### Calculated volume per atom, minimum optical phonon frequency and maximum zone-centre phonon frequency without LO shift of crystals of space group R-3m

Here we compare 11 crystals of space group R-3m. For each one the table gives the volume per atom, minimum optical phonon frequency and maximum zone-centre phonon frequency without LO shift. The values come from rVV10 calculations in the unnamed plane-wave code.

| crystal | volume per atom (Å³) | min. optical phonon at Γ (cm⁻¹) | max. phonon at Γ, no LO shift (cm⁻¹) |
|---|---|---|---|
| ZrO2 | 13.8 | 27 | 543 |
| PbAs2Te2S2 | 27.0 | 31 | 239 |
| PbSb2Te2S2 | 30.0 | 31 | 225 |
| SnSb2Te4 | 34.1 | 33 | 153 |
| Sc2PbTe4 | 32.2 | 39 | 223 |
| Sc2SnTe4 | 31.7 | 39 | 225 |
| Sc2GeTe4 | 30.1 | 41 | 232 |
| Sb2Te3 | 34.2 | 46 | 155 |
| Sn3TeSe8 | 27.8 | 46 | 222 |
| PbBr2 | 35.7 | 68 | 123 |
| MnCl2 | 22.7 | 133 | 239 |

The table shows a trend. The maximum zone-centre phonon frequency without LO shift is usually lower in crystals whose volume per atom is larger. Sn3TeSe8 has a volume per atom of 27.8 Å³ and a maximum zone-centre phonon frequency without LO shift of 222 cm⁻¹. Sc2SnTe4 has a larger volume per atom, 31.7 Å³. Its maximum zone-centre phonon frequency without LO shift, 225 cm⁻¹, is nonetheless higher. This pair goes against the trend.

Go down the group in the series Sc2GeTe4 30.1 Å³, Sc2SnTe4 31.7 Å³, Sc2PbTe4 32.2 Å³. The volume per atom goes up step by step. Group the crystals. Those that contain tellurium (8 of them) average 30.9 Å³ in volume per atom. The remaining ones average 24.1 Å³.